The table gives maximum gap near the Fermi level, distance to the site's neighbours and change in volume per atom for 11 point defects in crystals that contain silicon, calculated with r2SCAN in the unnamed plane-wave code.

```json
[
  {"crystal": "Si5GeN8", "crystal structure": "I-4", "defect": "20% Al", "max. gap near the Fermi level (eV)": 3.531, "mean distance to neighbours (Å)": 1.855, "change in volume (%)": 3.102},
  {"crystal": "MgSiO3", "crystal structure": "Cmcm", "defect": "8.33% Bi", "max. gap near the Fermi level (eV)": 2.857, "mean distance to neighbours (Å)": 2.140, "change in volume (%)": 5.164},
  {"crystal": "ZnSiN2", "crystal structure": "I-42d", "defect": "Cu-doped, cell of 40 atoms", "max. gap near the Fermi level (eV)": 2.595, "mean distance to neighbours (Å)": 2.032, "change in volume (%)": -0.161},
  {"crystal": "Cu2SiS3", "crystal structure": "Cmc2_1", "defect": "Se-doped, cell of 36 atoms", "max. gap near the Fermi level (eV)": 1.496, "mean distance to neighbours (Å)": 2.361, "change in volume (%)": 0.952},
  {"crystal": "CdCuAgSiS4", "crystal structure": "I-4", "defect": "Au-doped, cell of 32 atoms", "max. gap near the Fermi level (eV)": 1.155, "mean distance to neighbours (Å)": 2.508, "change in volume (%)": -0.705},
  {"crystal": "Ti2Pt2SiGe", "crystal structure": "P-4m2", "defect": "12.5% Ta, −0.75% biaxial strain in the (001) plane", "max. gap near the Fermi level (eV)": 1.044, "mean distance to neighbours (Å)": 2.534, "change in volume (%)": 0.589},
  {"crystal": "ZnAg2SiO4", "crystal structure": "Pc", "defect": "Cl-doped, cell of 32 atoms", "max. gap near the Fermi level (eV)": 0.957, "mean distance to neighbours (Å)": 2.203, "change in volume (%)": 4.425},
  {"crystal": "Si", "crystal structure": "diamond", "defect": "1.85% P", "max. gap near the Fermi level (eV)": 0.689, "mean distance to neighbours (Å)": 2.355, "change in volume (%)": -0.408},
  {"crystal": "SiGe4", "crystal structure": "I-4m2", "defect": "Bi-doped, cell of 30 atoms", "max. gap near the Fermi level (eV)": 0.429, "mean distance to neighbours (Å)": 2.722, "change in volume (%)": 3.161},
  {"crystal": "Si3Ge", "crystal structure": "P3m1", "defect": "P-doped, cell of 36 atoms", "max. gap near the Fermi level (eV)": 0.424, "mean distance to neighbours (Å)": 2.377, "change in volume (%)": -0.482},
  {"crystal": "SiGe", "crystal structure": "R-3m", "defect": "Mg-doped, cell of 28 atoms", "max. gap near the Fermi level (eV)": 0.291, "mean distance to neighbours (Å)": 2.550, "change in volume (%)": 1.390}
]
```

At the top of the range in maximum gap near the Fermi level stands Si5GeN8 with 20% Al, with 3.531 eV. At the bottom stands Mg-doped SiGe, with 0.291 eV. Broadly, as the maximum gap near the Fermi level rises here, the distance to the site's neighbours falls. One exception: Au-doped CdCuAgSiS4 has a larger maximum gap near the Fermi level than Si with 1.85% P, 1.155 eV against 0.689 eV, but a larger distance to the site's neighbours, 2.508 Å against 2.355 Å.